**Crystals that contain magnesium, calculated minimum direct gaps**

The table below lists the minimum direct gaps of 9 crystals that contain magnesium, calculated with HSE06 in VASP. All calculations started from structures that had been relaxed with r2SCAN. The mean atomic mass in the table was taken from the formula, not calculated.

```
crystal,minimum direct gap (eV),mean atomic mass (u)
MgO (rock salt),6.472,20.2
MgS (P4_2/mnm),4.502,28.2
Mg2GeSnO6 (Cc),3.992,33.6
CaMgC4 (Cmmm),3.780,18.7
Mg2AlAgTe4 (I-42m),2.613,86.7
Ca2Mg4Bi3Sb (P3m1),1.350,92.6
MgCd5Te4Se2 (P3m1),1.287,104.6
CsMg4AsN2 (P4/mmm),1.154,41.6
CaMg2SbN (P4/mmm),0.675,44.9
```

Of the crystals in the table, MgO had the largest minimum direct gap (6.472 eV) and CaMg2SbN the smallest minimum direct gap (0.675 eV). There was a general trend in the table for the mean atomic mass to be lower when the minimum direct gap was larger. An exception to this was found in MgS compared with CaMgC4: 4.502 eV against 3.780 eV for the minimum direct gap, which is larger for MgS, but 28.2 u against 18.7 u for the mean atomic mass, which is higher for MgS.